**Mean nearest-neighbour distance, maximum atomic spin moment and work function for a set of films that contain cobalt**

VASP calculations with PBEsol gave the mean nearest-neighbour distance, maximum atomic spin moment and work function of the 11 films that contain cobalt in the table.

| crystal | crystal structure | film | mean nearest-neighbour distance (Å) | max. spin moment of an atom (μB) | work function (eV) |
|---|---|---|---|---|---|
| Co2PtIr(001) | – | 9 Å, Pt at the surface | 2.5315 | 1.8 | 5.30 |
| Co5Ru(100) | C2/m | 6.1 Å | 2.4595 | 1.8 | 5.16 |
| TaCo3(0001) | R-3m | 16.4 Å | 2.4590 | 1.0 | 5.08 |
| Co4Rh(010) | Immm | 5.2 Å | 2.4149 | 1.9 | 4.85 |
| Co3RhRu2(100) | – | 9 Å, Rh at the surface | 2.4402 | 1.5 | 4.82 |
| Mn2CoPd(110) | P4/mmm | 6.2 Å | 2.4630 | 3.7 | 4.68 |
| FeCoNi(100) | I4mm | 4.9 Å | 2.3417 | 2.8 | 4.55 |
| Co6Pd(100) | C2/m | 11.7 Å | 2.3752 | 2.0 | 4.44 |
| ZrCoNiSi2(100) | I-4m2 | 3.7 Å | 2.2443 | 0.0 | 4.42 |
| Co6Ir(10-11) | R-3 | 4.2 Å | 2.3580 | 1.9 | 4.41 |
| CoRh(11-20) | R-3m | 3.9 Å | 2.3998 | 2.0 | 4.41 |

- Of all entries, Co2PtIr(001) reaches the largest mean nearest-neighbour distance, 2.5315 Å, while ZrCoNiSi2(100) has the smallest mean nearest-neighbour distance, 2.2443 Å.
- A larger mean nearest-neighbour distance generally goes with a larger work function here, though not in every case.
- Not every pair fits. Although the mean nearest-neighbour distance of CoRh(11-20) is larger than that of FeCoNi(100) (2.3998 Å, 2.3417 Å), its work function, 4.41 eV, is smaller than the 4.55 eV of FeCoNi(100).